We ran r2SCAN calculations in GPAW 26.7.0 for 8 crystals that contain zinc. The table gives the resulting effective electron mass, formation energy, minimum direct gap and effective hole mass for each of them.

| crystal | structure | electron mass (mₑ) | formation energy (eV/atom) | minimum direct gap (eV) | hole mass (mₑ) |
|---|---|---|---|---|---|
| ZnCd3Se4 | P2_1 | 0.1 | -0.77 | 1.20 | 0.3 |
| Zn7HgTe8 | Pm | 0.1 | -0.52 | 1.32 | 0.2 |
| Zn2CdTe3 | C222_1 | 0.1 | -0.56 | 1.55 | 0.2 |
| MgZnCd2Te4 | Cm | 0.1 | -0.68 | 1.62 | 0.3 |
| ZnPb3Se2S2 | Cm | 0.4 | -0.60 | 1.66 | 0.6 |
| MgZn3O4 | Amm2 | 0.3 | -1.91 | 1.77 | 0.7 |
| Zn6Se5S | Cm | 0.1 | -0.87 | 1.93 | 0.3 |
| MgZn2Se3 | Imm2 | 0.2 | -1.05 | 2.31 | 0.4 |

The effective hole mass and the formation energy pull in opposite directions. A larger effective hole mass usually means a lower formation energy. An exception to this trend shows up with ZnPb3Se2S2 and Zn6Se5S. Although ZnPb3Se2S2 has the larger effective hole mass of the two (0.6 mₑ against 0.3 mₑ), its formation energy is higher, at -0.60 eV/atom against -0.87 eV/atom. Of all the crystals, 3 contain magnesium. Their mean formation energy is -1.21 eV/atom, against -0.66 eV/atom for the remaining ones. Among these crystals, Zn7HgTe8 has the highest formation energy, at -0.52 eV/atom, while MgZn3O4 has the lowest formation energy, at -1.91 eV/atom.